# Mean nearest-neighbour distance and surface energy of films that contain gallium

This table holds mean nearest-neighbour distance and surface energy for 18 films that contain gallium. The values come from PET-OMAD-S+D3(BJ) calculations in UPET.

```
crystal             crystal structure    film  mean nearest-neighbour distance (Å)  surface energy (J/m²)
GaAlN2(100)                    Pmn2_1   7.9 Å                                1.853                   2.54
GaInN2(11-20)                    R-3m   7.9 Å                                2.085                   2.19
Ga2InN3(100)                   Cmc2_1   5.0 Å                                1.902                   2.15
GaN(10-10)                   wurtzite   5.5 Å                                1.844                   2.01
AlGaInN3(11-20)                  P3m1   9.8 Å                                1.908                   1.98
ScGaN2(11-20)                    P3m1  10.1 Å                                1.939                   1.82
GaAlP2(11-20)                    P3m1  11.5 Å                                2.321                   1.16
GaP(11-20)                   wurtzite   5.7 Å                                2.315                   1.13
AlGaO3(100)                      C2/m  17.5 Å                                1.839                   1.08
Al2GaAs3(11-20)                  P3m1   8.0 Å                                2.428                   1.01
Al3Ga2As3P2(11-20)                R3m   4.0 Å                                2.351                   0.93
AlGa2As3(010)                    Imm2  18.1 Å                                2.422                   0.92
Ga2BSbAs2(11-20)                 P3m1   3.9 Å                                2.241                   0.88
GaAlSb2(100)                    P-4m2  10.9 Å                                2.622                   0.83
GaAs(110)                 zinc blende   4.0 Å                                2.405                   0.81
Ga2InAs2P(11-20)                 P3m1   4.0 Å                                2.390                   0.76
GaCuSe2(110)                    I-42d   9.9 Å                                2.346                   0.68
GaCuTeS(11-20)                    R3m   4.0 Å                                2.289                   0.53
```

The surface energy ranges from 0.53 J/m² for GaCuTeS(11-20) to 2.54 J/m² for GaAlN2(100). The surface energy tends to be lower where the mean nearest-neighbour distance is larger. Al2GaAs3(11-20) runs against this: its mean nearest-neighbour distance is larger than that of GaCuTeS(11-20) (2.428 Å against 2.289 Å), but its surface energy is higher (1.01 J/m² against 0.53 J/m²). Averaged over the 6 crystals that contain nitrogen, the surface energy is 2.11 J/m². The remaining crystals average 0.89 J/m². For GaAlN2(100) and AlGaO3(100), the mean nearest-neighbour distance is close (1.853 Å, 1.839 Å), while the surface energy is not (2.54 J/m², 1.08 J/m²).